### Point defects in crystals that contain gallium and their substitution energy and distance to the site's neighbours

MACE calculations with MACE-MPA-0 supplied the substitution energy and distance to the site's neighbours of the 14 point defects in crystals that contain gallium tabulated below.

```
crystal      crystal structure                                                                defect  substitution energy (eV)  mean distance to neighbours (Å)
Ga3In2As5                  R3m                                            Pb-doped, cell of 30 atoms                     1.005                             2.74
GaInTe2                      –                                     Zn-doped, sheet, cell of 36 atoms                     0.295                             2.72
SrGa2Te2Se2               Cccm                                            Sb-doped, cell of 28 atoms                     1.894                             2.68
GaInCu2Se4                 I-4                                            Cd-doped, cell of 32 atoms                     0.308                             2.68
Ga2Pt             antifluorite                                            Au-doped, cell of 24 atoms                     0.967                             2.68
GaCuSe2                  I-42d                                            Bi-doped, cell of 32 atoms                     1.801                             2.66
ZnGa2Se4                   I-4     In-doped, +3% biaxial strain in the (001) plane, cell of 35 atoms                     0.264                             2.66
GaSe                         –                                     Br-doped, sheet, cell of 36 atoms                     0.223                             2.63
GaS                          –                                     As-doped, sheet, cell of 36 atoms                     1.560                             2.40
Ga3AlAs4                 P-42m   Fe-doped, −1.2% biaxial strain in the (001) plane, cell of 32 atoms                     1.519                             2.39
GaInO3                     R-3                                            Zn-doped, cell of 40 atoms                     2.008                             2.14
Ga2O3                     R-3c                                            Mg-doped, cell of 40 atoms                    -0.567                             2.08
AlGa3In4N8                P3m1                                            Zn-doped, cell of 48 atoms                     0.168                             2.05
GaN                     Cmc2_1  C-doped, +1.5% biaxial strain in the (11-20) plane, cell of 32 atoms                     2.583                             1.97
```

- Of the crystals listed, Pb-doped Ga3In2As5 has the largest distance to the site's neighbours, 2.74 Å, and C-doped GaN the smallest, 1.97 Å.
- In this set, the distance to the site's neighbours does not follow the substitution energy in any recognizable way.
- The 5 crystals that contain selenium have a mean distance to the site's neighbours of 2.66 Å. The others average 2.35 Å.